# Densities of crystals that contain phosphorus

Calculations with PBEsol in VASP supply the densities of 13 crystals that contain phosphorus, which the following table sets side by side. We take the mean atomic mass straight from each formula rather than from the calculations.

```
crystal	density (g/cm³)	mean atomic mass (u)
AlGaIn6Sb6P2 (Imm2)	5.32	98.63
In8As5P3 (R3m)	5.30	86.63
AlGaIn4As3P3 (Cm)	4.85	72.81
Al3GaSb2AsP (Pm)	4.14	62.51
AlGa2InAs2P2 (Pm)	4.50	61.63
Ga4In3P7 (R3m)	4.47	60.01
Al4B4Sb2As5P (P1)	4.45	50.02
SbPS4 (I-4)	3.38	46.83
AlGa2P3 (P3m1)	3.55	43.23
Al5InP2N4 (P3m1)	3.68	30.64
NaMgP (P4/nmm)	2.05	26.09
Si2AsP3O14 (P1)	3.79	22.40
B4AsPN2 (P1)	3.63	22.14
```

Crystals with a higher mean atomic mass mostly have a higher density as well. The trend does not hold for SbPS4 and Si2AsP3O14. The mean atomic mass of SbPS4 (46.83 u) exceeds that of Si2AsP3O14 (22.40 u), while the density of SbPS4 (3.38 g/cm³) is lower than the 3.79 g/cm³ of Si2AsP3O14. Although its atoms are heavier, SbPS4 is less dense than Si2AsP3O14. Density equals mean atomic mass over volume per atom, and each atom of SbPS4 occupies 23.0 Å³, compared with 9.8 Å³ in Si2AsP3O14. That extra room explains the difference. Another exception involves Al3GaSb2AsP and Ga4In3P7. The mean atomic mass of Al3GaSb2AsP is higher, at 62.51 u compared with 60.01 u, but its density is lower: 4.14 g/cm³ versus 4.47 g/cm³. The heavier atoms of Al3GaSb2AsP would by themselves raise its density, but they take up more room: 25.1 Å³ per atom against 22.3 Å³ in Ga4In3P7. Since density is mean atomic mass over volume per atom, the larger volume makes Al3GaSb2AsP the less dense of the two. The mean density reaches 4.69 g/cm³ in the 6 crystals that contain indium and 3.57 g/cm³ in the remaining crystals.